Crystals of space group P3m1 that contain phosphorus: maximum zone-centre phonon frequency without LO shift, volume per atom, formation energy and minimum optical phonon frequency

We take 9 crystals of space group P3m1 that contain phosphorus and compare their maximum zone-centre phonon frequency without LO shift, volume per atom, formation energy and minimum optical phonon frequency, calculated with PET-MAD-S 1.6 using UPET.

| crystal | max. phonon at Γ, no LO shift (cm⁻¹) | volume per atom (Å³) | formation energy (eV/atom) | min. optical phonon at Γ (cm⁻¹) |
|---|---|---|---|---|
| Ga2SbP | 341.90 | 24.4 | −0.28 | 60.6 |
| AlGa2Sb2P | 349.35 | 26.2 | −0.26 | 47.1 |
| Ga5InP6 | 389.82 | 21.1 | −0.48 | 43.2 |
| AlIn3As3P | 413.76 | 26.3 | −0.42 | 41.3 |
| Al8Sb3As2P3 | 444.74 | 24.3 | −0.45 | 31.8 |
| Al3PN4 | 804.16 | 10.6 | −0.94 | −363.4 |
| Al5BP2N4 | 834.27 | 12.1 | −1.07 | 86.0 |
| Na4PI2N | 1015.33 | 25.8 | −0.85 | 35.0 |
| Al3B3PN5 | 1191.85 | 9.4 | −0.82 | 52.5 |

- As the formation energy goes up, the maximum zone-centre phonon frequency without LO shift mostly goes down.
- Take Al3B3PN5 and Al3PN4: the formation energy is higher for Al3B3PN5 (−0.82 eV/atom against −0.94 eV/atom), but the maximum zone-centre phonon frequency without LO shift is higher (1191.85 cm⁻¹ against 804.16 cm⁻¹).
- The 4 crystals that contain nitrogen have a mean formation energy of −0.92 eV/atom. For the others it is −0.38 eV/atom.

In this table, a negative phonon frequency stands for an imaginary one. An imaginary frequency means the structure is not stable in this form.